### Crystals that contain phosphorus, with mean nearest-neighbour distance and minimum direct gap

Each of the 6 crystals that contain phosphorus in this table has its mean nearest-neighbour distance and minimum direct gap given, calculated with r2SCAN+D3(BJ) in VASP.

| crystal | mean nearest-neighbour distance (Å) | minimum direct gap (eV) |
|---|---|---|
| SbPO4 (P2_1/m) | 1.61 | 5.00 |
| SiP (R-3m) | 2.26 | 2.28 |
| AgBiP2Se6 (R-3) | 2.32 | 1.69 |
| Al2GaP3 (P3m1) | 2.36 | 2.61 |
| Ga3Sb2P (Imm2) | 2.45 | 0.56 |
| In3SbAsP (Cm) | 2.61 | 0.18 |

The minimum direct gap ranges from 0.18 eV for In3SbAsP up to 5.00 eV for SbPO4. Crystals with a larger minimum direct gap mostly have a smaller mean nearest-neighbour distance. Al2GaP3 and SiP go against this. Al2GaP3 has the larger minimum direct gap, 2.61 eV to 2.28 eV, while its mean nearest-neighbour distance of 2.36 Å is larger than the 2.26 Å of SiP.